Computed electron affinity, minimum direct gap and ionisation energy, films that contain aluminium

Calculated values of electron affinity, minimum direct gap and ionisation energy follow for 8 films that contain aluminium. Method: RPBE. Program: GPAW. Crystal structures were relaxed with PBEsol before these calculations.

| crystal | crystal structure | film | electron affinity (eV) | minimum direct gap (eV) | ionisation energy (eV) |
|---|---|---|---|---|---|
| Al2O3(0001) | R-3c | 8.7 Å | 1.61 | 4.8 | 6.41 |
| AlAs(11-20) | wurtzite | 8.0 Å | 3.56 | 1.8 | 5.32 |
| AlGa2AsP2(11-20) | P3m1 | 7.8 Å | 3.95 | 1.5 | 5.20 |
| AlGa2SbP2(11-20) | – | 8 Å, Sb at the surface | 4.00 | 1.3 | 4.95 |
| GaAlN2(001) | – | 8 Å, Al at the surface | 2.41 | 2.6 | 4.78 |
| AlN(11-20) | P6_3/mmc | 16.5 Å | 2.31 | 2.1 | 4.39 |
| Sc2Al5Ga3N10(11-20) | – | 8 Å, Sc at the surface | 1.94 | 2.3 | 4.24 |
| NaAlSi(100) | P4/nmm | 4.1 Å | 2.71 | 0.4 | 3.13 |

The smallest electron affinity is that of Al2O3(0001), 1.61 eV. The largest is that of AlGa2SbP2(11-20), 4.00 eV. A larger electron affinity tends to go with a smaller minimum direct gap, though not in every case.

AlGa2AsP2(11-20) and NaAlSi(100) are an exception. The electron affinity of AlGa2AsP2(11-20), 3.95 eV, exceeds that of NaAlSi(100), 2.71 eV, yet the minimum direct gap of AlGa2AsP2(11-20) is larger: 1.5 eV against 0.4 eV. The 3 crystals that contain nitrogen have a mean electron affinity of 2.22 eV. The others average 3.17 eV.